## Band gaps for a set of crystals of space group P4mm that contain oxygen

Table entries give the band gaps for 14 crystals of space group P4mm that contain oxygen. These values come from r2SCAN calculations carried out in VASP. Structural relaxation preceded these calculations and was done with PBEsol. The mean atomic mass is determined by the formula and does not depend on the calculations.

| crystal | mean atomic mass (u) | band gap (eV) |
|---|---|---|
| ZrHfPb2O6 | 78.0 | 2.6 |
| Ba2ZrTiO6 | 51.0 | 2.8 |
| Sr2SnPbO6 | 59.7 | 0.4 |
| W3MoO12 | 52.5 | 0.4 |
| CaTi2PbO6 | 43.9 | 2.4 |
| Ca2HfSnO6 | 47.3 | 4.0 |
| InAuSeO | 101.7 | 0.0 |
| NiBiO3 | 63.1 | 0.0 |
| CrMoO6 | 30.5 | 0.0 |
| Ta3SbO10 | 58.9 | 1.9 |
| CaHf2PbO6 | 70.0 | 3.5 |
| BaTi2PbO6 | 53.6 | 2.2 |
| SrTi2PbO6 | 48.7 | 1.9 |
| CoSbO3 | 45.7 | 0.0 |

There is no discernible relation between the mean atomic mass and the band gap in these data. The series CaTi2PbO6 2.4 eV, SrTi2PbO6 1.9 eV, BaTi2PbO6 2.2 eV shows no steady trend in the band gap as one element moves down its group. Averaged over the 3 crystals that contain hafnium, the band gap is 3.4 eV. The remaining crystals average 1.1 eV.